## Net spin moment per atom and electron affinity of films that contain oxygen

For 6 films that contain oxygen, the net spin moment per atom and electron affinity were calculated with HSE06. The calculations were done in the unnamed code. The table shows the results.

```
crystal	crystal structure	film	net moment per atom (μB)	electron affinity (eV)
Co2As2O7(110)	C2/m	5.0 Å	0.545	4.1
Mg4VO5(001)	I4/m	8.5 Å	0.300	1.3
SrCoGe2O6(001)	C2/c	5.3 Å	0.300	2.9
La2MgMnO6(11-20)	R-3	5.5 Å	0.300	3.9
MgVO3(110)	Cmcm	9.3 Å	0.200	2.2
CuWO4(001)	P2/c	7.5 Å	0.167	6.1
```

I could not find a clear trend between the electron affinity and the net spin moment per atom in this table. The table spans values of the net spin moment per atom from 0.167 μB to 0.545 μB. The top value is found for Co2As2O7(110). The bottom value is found for CuWO4(001).